**Comparing density of states near the Fermi level, degree of spin polarisation near the Fermi level and net spin moment per atom across crystals that contain iron**

Below, the table shows the density of states near the Fermi level, degree of spin polarisation near the Fermi level and net spin moment per atom of 14 crystals that contain iron, as we calculate them with LDA in SIESTA 5.4.2. The calculations use crystal structures that we relax beforehand with PBEsol. Unlike the other columns, the mean atomic mass is not a calculated result but follows from the formula.

\begin{tabular}{lrrrrr}
\hline
crystal & structure & DOS within 0.2 eV of the Fermi level (states/eV per atom) & mean atomic mass (u) & degree of spin polarisation (\%) & net moment per atom (μB) \\
\hline
NbFeCoSi & F-43m & 0.4 & 58.9 & 64.1 & 0.488 \\
Sr3Fe2O5 & Immm & 0.5 & 45.5 & 69.2 & 0.504 \\
Sr2FeCoO6 & Fm-3m & 0.4 & 38.6 & 62.6 & 0.560 \\
FeNi2Ge & P4/mmm & 0.8 & 61.5 & 70.1 & 0.575 \\
CrFeTe2 & P-3m1 & 0.5 & 90.8 & 57.6 & 1.005 \\
MnFeNi5Pd & P4/mmm & 0.8 & 63.8 & 25.7 & 1.145 \\
Fe2Ni5Pd & Pmmm & 0.8 & 63.9 & 59.8 & 1.151 \\
Fe2CoNi4Pd & Pmmm & 0.7 & 64.0 & 57.9 & 1.271 \\
MnFe2Ni2Pt3 & Cmmm & 1.0 & 108.7 & 24.4 & 1.399 \\
Fe2Co3Ni2Pt & Pmmm & 0.8 & 75.1 & 41.7 & 1.428 \\
FeCo2Pd & P-6m2 & 1.2 & 70.0 & 64.4 & 1.525 \\
FeNi & I4\_1/amd & 1.1 & 57.3 & 63.6 & 1.593 \\
FePt & I4\_1/amd & 0.9 & 125.5 & 53.2 & 1.601 \\
Fe5Co3NiPt & P4mm & 0.9 & 71.0 & 58.7 & 1.925 \\
\hline
\end{tabular}

Crystals with a larger net spin moment per atom tend to have a higher density of states near the Fermi level as well. Compared with FeCo2Pd, Fe5Co3NiPt goes against the trend. It has a larger net spin moment per atom, 1.925 μB instead of 1.525 μB, and still its density of states near the Fermi level of 0.9 states/eV per atom is lower than the 1.2 states/eV per atom of FeCo2Pd. Taking the 4 crystals that contain platinum as one group, we obtain a mean net spin moment per atom of 1.588 μB. The other crystals give 0.982 μB.